**Elastic constant C13, bulk modulus and mean nearest-neighbour distance of crystals that contain selenium, calculated values**

This entry collects the elastic constant C13, bulk modulus and mean nearest-neighbour distance of 18 crystals that contain selenium. The values are results of PBEsol calculations performed with VASP 6.6.1.

```
crystal     structure  C13 (GPa)  bulk modulus (GPa)  mean nearest-neighbour distance (Å)
Na2Li2TeSe        R3m         19               25.85                               2.8155
Na2Zn2SeC        P4mm         −1               28.07                               2.4480
GaInCdSe4         I-4         26               33.69                               2.4830
RbLuSe2          R-3m         24               40.68                               2.9539
BeCd2Te2Se      I-4m2         42               50.53                               2.5594
Mg3HgSe2S2       P3m1         38               52.95                               2.5088
Hg3Se2S         I-4m2         49               54.08                               2.6101
MgCdSe2         P-6m2         34               54.13                               2.6282
Zn3Te2Se        I-4m2         44               55.16                               2.5480
AlInCu2Se4      P-3m1         42               58.25                               2.3404
Pb6SeS5         P-3m1         46               58.73                               2.9598
Cd3Te2Se        P-3m1         48               61.00                               2.9160
Zn4TeSeS2        P3m1         38               65.73                               2.3857
Sc2GaInSe6         R3         51               69.21                               2.6182
Zn2BeSe2S        P3m1         43               72.40                               2.2975
Be3CdSeS3        P3m1         43               78.17                               2.1416
La2SeO2         P-3m1         68              100.87                               2.5310
TiSe          WC type         90              129.33                               2.5709
```

The elastic constant C13 generally increases with the bulk modulus. Where the bulk modulus is higher, the elastic constant C13 is for the most part higher too. The tendency does not hold for Zn4TeSeS2 and Hg3Se2S. With a bulk modulus of 65.73 GPa, Zn4TeSeS2 lies above Hg3Se2S at 54.08 GPa, yet the elastic constant C13 of Zn4TeSeS2 is lower, with 38 GPa against 49 GPa. A further exception is found in Be3CdSeS3 and Cd3Te2Se: Be3CdSeS3 has the higher bulk modulus (78.17 GPa against 61.00 GPa), yet its elastic constant C13 (43 GPa) is lower than that of Cd3Te2Se (48 GPa). Of the crystals in the table, TiSe has the highest bulk modulus, at 129.33 GPa, and Na2Li2TeSe the lowest, at 25.85 GPa.